The following table gathers 9 crystals of space group P4/mmm. For each of them, the elastic constant C44 and volume per atom were obtained by calculation with PET-OMat-S in UPET 0.3.1.

```
crystal    C44 (GPa)  volume per atom (Å³)
PrMnSO2           30                  15.1
Ti2AlAg           78                  16.6
Ga2IrRu           80                  14.0
MnFe2Pt9         103                  15.0
MgTaPt2          104                  16.2
Sr2TiCrO6        108                  12.0
ScInN2           121                  12.3
Fe4Co5Ni         123                  11.3
Ta2VMoSi8        171                  14.0
```

- The largest volume per atom in the table belongs to Ti2AlAg (16.6 Å³), the smallest to Fe4Co5Ni (11.3 Å³).
- Crystals with a larger volume per atom tend to have a lower elastic constant C44, though the rule is not without exceptions.
- The tendency does not hold for Ta2VMoSi8 and Sr2TiCrO6. Here the crystal with the larger volume per atom, Ta2VMoSi8 (14.0 Å³ against 12.0 Å³), has the higher elastic constant C44: 171 GPa against 108 GPa.
- Compare PrMnSO2 and MnFe2Pt9, whose volume per atom values, 15.1 Å³ and 15.0 Å³, nearly coincide. The elastic constant C44 is 30 GPa for PrMnSO2 and 103 GPa for MnFe2Pt9, a clear difference.

A word of caution is in order: the calculations do not establish that each of these crystals can be made, and some of them exist only on paper.